The table lists the elastic constant C13 and elastic constant C12 of 13 crystals of four elements, calculated with LDA in VASP.

\begin{tabular}{lrrr}
\hline
crystal & structure & C13 (GPa) & C12 (GPa) \\
\hline
HfMoCN & P3m1 & 135.1 & 215.5 \\
Sc2AlGaO6 & P-6m2 & 156.0 & 165.7 \\
ScZnAlO4 & R3m & 141.8 & 152.3 \\
Y2Al3GaN6 & P3m1 & 101.2 & 147.8 \\
K2TaNbO6 & P4/mmm & 81.7 & 81.7 \\
LuTaSi2O8 & I-4m2 & 150.4 & 72.5 \\
B3SbAsP & P3m1 & 45.3 & 58.6 \\
Al4Sb2AsP & I-4 & 51.9 & 51.2 \\
GaB2SbAs2 & P3m1 & 42.4 & 50.7 \\
Al3SbAsP & P3m1 & 38.1 & 44.1 \\
Ga3SbAsP & P3m1 & 35.1 & 43.5 \\
K2TaNbSe6 & P4/mmm & 39.5 & 39.3 \\
Pb3TeSeS & P3m1 & 44.0 & 29.1 \\
\hline
\end{tabular}

In most cases, the crystals with the higher elastic constant C13 also have the higher elastic constant C12. A departure from this pattern appears for Pb3TeSeS and Al3SbAsP. The elastic constant C13 is higher for Pb3TeSeS (44.0 GPa) than for Al3SbAsP (38.1 GPa), yet the elastic constant C12 is lower for Pb3TeSeS (29.1 GPa) than for Al3SbAsP (44.1 GPa).

A mean elastic constant C12 of 49.6 GPa is found for the 5 crystals that contain arsenic, while the other crystals average 113.0 GPa. Moving one element down its group gives the series B3SbAsP 58.6 GPa, Al3SbAsP 44.1 GPa, Ga3SbAsP 43.5 GPa, and the elastic constant C12 drops at every step. The elastic constant C12 is highest for HfMoCN and lowest for Pb3TeSeS.